Band gaps of crystals that contain germanium

Below are the band gaps for 8 crystals that contain germanium, calculated with GAM as implemented in VASP. The geometries used here come from an earlier relaxation with PBEsol. The mean atomic mass in the table is not a calculated result but follows directly from the formula.

| crystal | mean atomic mass (u) | band gap (eV) |
|---|---|---|
| Mg3ZnGe2O8 (R-3m) | 29.4 | 2.79 |
| CaCu2GeTe4 (Ama2) | 93.8 | 0.00 |
| Zn2GeO4 (spinel) | 38.2 | 1.92 |
| MgZn3Ge2O8 (R-3m) | 35.3 | 2.14 |
| MgZnGeO4 (Imma) | 32.3 | 2.43 |
| CaCu2GeTe4 (I-42m) | 93.8 | 0.69 |
| CaCu2GeTe4 (Aem2) | 93.8 | 0.00 |
| Mg2GeO4 (spinel) | 26.5 | 3.47 |

Averaged over the 3 entries that contain calcium, the band gap is 0.23 eV, while the remaining crystals average 2.55 eV. The mean atomic mass and the band gap broadly run against each other here: where the first is higher, the second is usually smaller.